Below are density, formation energy and volume per atom for 7 crystals of three elements, as obtained from calculations with HSE06 in VASP 6.6.1.

```
crystal  structure  density (g/cm³)  formation energy (eV/atom)  volume per atom (Å³)
Al2SbAs      P-6m2              5.1                     -0.1350                  20.5
Ga3InP4      P-43m              4.3                     -0.4414                  21.6
Pt2SeS        P4_2             11.3                     -0.5142                  18.4
GaAgSe2      I-42d              5.6                     -0.5855                  25.1
SrSiAs2      I-42d              4.3                     -0.7084                  25.4
AlInO3         R3c              6.2                     -2.3699                  10.2
Li3PO4       I-42m              2.5                     -2.5405                   9.6
```

The density ranges from 2.5 g/cm³ for Li3PO4 to 11.3 g/cm³ for Pt2SeS. Sorting the entries by density does not produce any clear trend in formation energy.